## Crystals of two elements, entropy at 298 K, volume per atom and heat capacity at 300 K

I calculated the entropy at 298 K, volume per atom and heat capacity at 300 K of 12 crystals of two elements with PET-OMAD-S in UPET, and the table below lists the results.

| crystal | entropy at 298 K (J/(K·mol of atoms)) | volume per atom (Å³) | isobaric heat capacity at 300 K (J/(K·mol of atoms)) |
|---|---|---|---|
| NbB2 (P6/mmm) | 13.56 | 9.111 | 17 |
| TiB (rock salt) | 15.77 | 11.312 | 19 |
| WN (WC type) | 23.03 | 10.106 | 21 |
| ScAl3 (Cu3Au type) | 23.95 | 16.863 | 23 |
| TiCu (Pnma) | 31.46 | 13.792 | 24 |
| SrAl2 (cubic Laves) | 33.17 | 22.908 | 24 |
| CuPd (CsCl type) | 34.69 | 12.985 | 24 |
| InPd3 (I4/mmm) | 38.12 | 15.649 | 25 |
| CaGa (Cmcm) | 38.62 | 25.013 | 25 |
| NiTe (NiAs type) | 39.19 | 17.905 | 25 |
| NaAg2 (cubic Laves) | 42.19 | 20.157 | 25 |
| RbBr (rock salt) | 54.42 | 40.086 | 26 |

- The volume per atom and the heat capacity at 300 K tend to rise together in this table, although a few rows break the pattern.
- SrAl2 and InPd3 do not fit the trend: volume per atom 22.908 Å³ against 15.649 Å³, yet heat capacity at 300 K 24 J/(K·mol of atoms) against 25 J/(K·mol of atoms), so the heat capacity at 300 K of SrAl2 is lower.
- RbBr has the largest volume per atom in the table (40.086 Å³), and NbB2 has the smallest volume per atom (9.111 Å³).